Films with (11-20) faces: ionisation energy, electron affinity and net spin moment per atom

For this exercise I calculated the ionisation energy, electron affinity and net spin moment per atom of 11 films with (11-20) faces with PBEsol, running VASP, and collected the results in the table below.

| crystal | crystal structure | film | ionisation energy (eV) | electron affinity (eV) | net moment per atom (μB) |
|---|---|---|---|---|---|
| CoAs2O6(11-20) | P-31m | 9.6 Å | 6.23 | 6.004 | 0.33 |
| MnHgSeS(11-20) | P3m1 | 6.2 Å | 4.91 | 4.663 | 1.25 |
| MnZnS2(11-20) | P3m1 | 7.7 Å | 5.01 | 4.543 | 1.25 |
| CrCdTeS(11-20) | P3m1 | 7.6 Å | 4.65 | 4.438 | 0.75 |
| MnCdTeSe(11-20) | R3m | 4.4 Å | 4.71 | 4.150 | 1.25 |
| CaFeSO(11-20) | P6_3mc | 5.6 Å | 4.09 | 3.912 | 1.00 |
| RbGdSe2(11-20) | R-3m | 6.3 Å | 4.01 | 3.159 | 1.75 |
| EuZn2AsP(11-20) | P3m1 | 4.1 Å | 3.40 | 3.146 | 1.40 |
| RbGdS2(11-20) | R-3m | 6.1 Å | 4.00 | 2.848 | 1.75 |
| Gd2O3(11-20) | P-3m1 | 3.7 Å | 4.33 | 1.893 | 2.80 |
| KGdO2(11-20) | R-3m | 3.5 Å | 3.37 | 1.410 | 1.75 |

Of all entries, Gd2O3(11-20) has the largest net spin moment per atom, at 2.80 μB, and CoAs2O6(11-20) the smallest, at 0.33 μB. On the whole, net spin moment per atom falls as electron affinity rises in this table, though not in every case. Not every pair fits. The net spin moment per atom of MnHgSeS(11-20) is larger than that of CrCdTeS(11-20) (1.25 μB against 0.75 μB), although the electron affinity of MnHgSeS(11-20) is larger (4.663 eV against 4.438 eV). I split the table into the 4 crystals that contain gadolinium and the remaining ones. Their mean net spin moments per atom are 2.01 μB and 1.03 μB.